Data set of electron affinity, surface energy, ionisation energy and band gap for films that contain mercury

The table below contains 9 films that contain mercury. For each of them it gives the electron affinity, surface energy, ionisation energy and band gap, which were calculated with LDA using CP2K.

```
crystal            crystal structure    film  electron affinity (eV)  surface energy (J/m²)  ionisation energy (eV)  band gap (eV)
Hg2AsI(11-20)                    R3m   4.5 Å                   3.649                  0.170                     5.8           2.13
HgZnTe2(11-20)                   R3m   4.4 Å                   3.514                  0.261                     5.3           1.81
CdHgSeS(11-20)                   R3m   4.2 Å                   4.104                  0.336                     5.7           1.56
HgSO4(100)                    Pmn2_1  16.4 Å                   6.371                  0.479                     7.8           1.39
ZnHgSe2(11-20)                   R3m   6.2 Å                   4.359                  0.386                     5.6           1.20
Cd2HgTe2Se(11-20)               P3m1   9.0 Å                   4.216                  0.298                     5.3           1.13
Zn3Hg2SeS4(010)                 Imm2   5.9 Å                   4.306                  0.534                     5.4           1.07
Hg2TeS(11-20)                    R3m   6.6 Å                   4.488                  0.265                     5.3           0.81
HgGeSb2(11-20)                   R3m   4.5 Å                   4.516                  0.357                     5.0           0.48
```

Of all crystals in the table, Hg2AsI(11-20) has the largest band gap (2.13 eV) and HgGeSb2(11-20) the smallest (0.48 eV). As a general tendency, the band gap is smaller where the electron affinity is larger. Compare HgSO4(100) with Zn3Hg2SeS4(010). Although HgSO4(100) has the larger electron affinity (6.371 eV, against 4.306 eV for Zn3Hg2SeS4(010)), its band gap of 1.39 eV is larger than the 1.07 eV of Zn3Hg2SeS4(010).